We calculated the effective hole mass, density and effective electron mass of 9 crystals that contain magnesium with LDA, using CP2K 2026.2, and collected the results in the table.

| crystal | structure | hole mass (mₑ) | density (g/cm³) | electron mass (mₑ) |
|---|---|---|---|---|
| MgHgTeSe | Pmm2 | 0.126 | 6.0 | 0.05 |
| MgZn2CdO4 | Amm2 | 0.452 | 5.2 | 0.16 |
| MgZn2CdSe2S2 | Cm | 0.319 | 4.5 | 0.13 |
| CsMgBr3 | P6_3/mmc | 1.048 | 4.4 | 0.28 |
| Mg4ZnO5 | I4/mmm | 0.798 | 4.3 | 0.34 |
| MgSn3C4N8 | R-3m | 0.476 | 4.0 | 0.54 |
| CsKMgSe2 | P-4m2 | 1.247 | 3.6 | 0.40 |
| MgP2O6 | C2/m | 2.061 | 3.1 | 0.48 |
| MgSiF6 | P4/mmm | 2.370 | 2.7 | 0.78 |

The highest density in the table belongs to MgHgTeSe (6.0 g/cm³), the lowest to MgSiF6 (2.7 g/cm³). In most cases a crystal with a higher density than another has a smaller effective electron mass. An exception is MgZn2CdO4: its density is higher than that of MgZn2CdSe2S2 (5.2 g/cm³ against 4.5 g/cm³), yet its effective electron mass is larger (0.16 mₑ against 0.13 mₑ).